Computed minimum direct gap and mean nearest-neighbour distance for a set of crystals that contain lead

The following table holds results for 13 crystals that contain lead, namely their minimum direct gap and mean nearest-neighbour distance. These were computed with PBE in CP2K 2026.2.

<table>
<tr><th>crystal</th><th>structure</th><th>minimum direct gap (eV)</th><th>mean nearest-neighbour distance (Å)</th></tr>
<tr><td>SrHfSnPbO6</td><td>P4/mmm</td><td>2.0</td><td>2.237</td></tr>
<tr><td>CsNaPb2F6</td><td>R3</td><td>4.0</td><td>2.512</td></tr>
<tr><td>PbZrO3</td><td>cubic perovskite</td><td>2.4</td><td>2.274</td></tr>
<tr><td>Hf2SnPbO6</td><td>P4/mmm</td><td>2.0</td><td>2.233</td></tr>
<tr><td>CdPbTeSe</td><td>P3m1</td><td>1.0</td><td>2.858</td></tr>
<tr><td>ZrSnPb2O6</td><td>I4/m</td><td>2.3</td><td>2.222</td></tr>
<tr><td>Hf2SiPbO8</td><td>I-4m2</td><td>2.0</td><td>1.899</td></tr>
<tr><td>PbSbPO6</td><td>P312</td><td>2.4</td><td>1.879</td></tr>
<tr><td>CdPbSe2</td><td>P3m1</td><td>1.5</td><td>2.767</td></tr>
<tr><td>MgPb2Se2S</td><td>P-3m1</td><td>0.6</td><td>2.918</td></tr>
<tr><td>CdPb2SeS2</td><td>P3m1</td><td>0.6</td><td>2.915</td></tr>
<tr><td>Pb3Te2S</td><td>I4/mmm</td><td>0.3</td><td>3.106</td></tr>
<tr><td>CdPbS2</td><td>R-3m</td><td>1.0</td><td>2.833</td></tr>
</table>

Across most of the table, the crystals with a larger minimum direct gap are the ones with a smaller mean nearest-neighbour distance. Hf2SiPbO8 and CsNaPb2F6 are one counterexample. The minimum direct gap of CsNaPb2F6 (4.0 eV) is larger than that of Hf2SiPbO8 (2.0 eV), but the mean nearest-neighbour distance of CsNaPb2F6 (2.512 Å) is larger than that of Hf2SiPbO8 (1.899 Å). The largest mean nearest-neighbour distance in the table belongs to Pb3Te2S (3.106 Å), and the smallest to PbSbPO6 (1.879 Å).